Calculations with PW91 in SIESTA provided the effective electron mass, density and effective hole mass of the 9 crystals that contain gallium in the table.

| crystal | structure | electron mass (mₑ) | density (g/cm³) | hole mass (mₑ) |
|---|---|---|---|---|
| Al2GaSb2As | Pm | 0.04 | 4.3 | 0.26 |
| Ga2AsP | P-4m2 | 0.05 | 4.5 | 0.11 |
| GaInP2 | R3m | 0.06 | 4.3 | 0.13 |
| Ga2InP3 | Cmc2_1 | 0.08 | 4.2 | 0.19 |
| AlGa2N3 | P3m1 | 0.19 | 5.0 | 0.46 |
| Sr6AlGaN6 | P-6 | 0.19 | 4.3 | 1.46 |
| SrGaSiH | P3m1 | 0.25 | 4.0 | 0.40 |
| Al3GaO6 | Cm | 0.34 | 4.1 | 3.51 |
| ScAlGa2O6 | R3 | 0.36 | 5.0 | 2.18 |

Within this table, the density cannot be inferred from the effective electron mass. The two show no clear trend.